PBE calculations with VASP 6.6.1 were performed for 9 point defects in crystals that contain hafnium, and the resulting change in volume per atom, distance to the site's neighbours and density of states near the Fermi level are given in the table.

```
crystal   crystal structure                      defect  change in volume (%)  mean distance to neighbours (Å)  DOS within 0.4 eV of the Fermi level (states/eV per atom)
ZrHf                WC type                    5.56% Ta                  -0.5                            3.152                                                       1.04
HfFe2           cubic Laves                    12.5% Zr                   0.3                            2.935                                                       0.81
HfRh3            Cu3Au type  Ti-doped, cell of 32 atoms                  -0.8                            2.741                                                       0.91
HfTi2CN2               P3m1                       25% P                   8.8                            2.583                                                       0.33
HfNi2           cubic Laves  Pt-doped, cell of 24 atoms                   1.7                            2.534                                                       0.76
ZrHf4C5                R-3m                       20% B                   2.2                            2.431                                                       0.18
HfTa2C3               P-3m1  Mn-doped, cell of 24 atoms                  -1.5                            2.229                                                       0.29
Hf2TiN3                Immm                      25% Ta                  -1.5                            2.221                                                       0.39
HfNbO4                P-4m2  Si-doped, cell of 24 atoms                  -2.3                            1.695                                                       0.41
```

Crystals with a higher density of states near the Fermi level tend to show a larger distance to the site's neighbours as well. This tendency is not followed by Si-doped HfNbO4 and ZrHf4C5 with 20% B. Although the density of states near the Fermi level of Si-doped HfNbO4 is higher (0.41 states/eV per atom against 0.18 states/eV per atom), its distance to the site's neighbours of 1.695 Å is smaller than the 2.431 Å of ZrHf4C5 with 20% B. The highest density of states near the Fermi level is found for ZrHf with 5.56% Ta (1.04 states/eV per atom), the lowest for ZrHf4C5 with 20% B (0.18 states/eV per atom).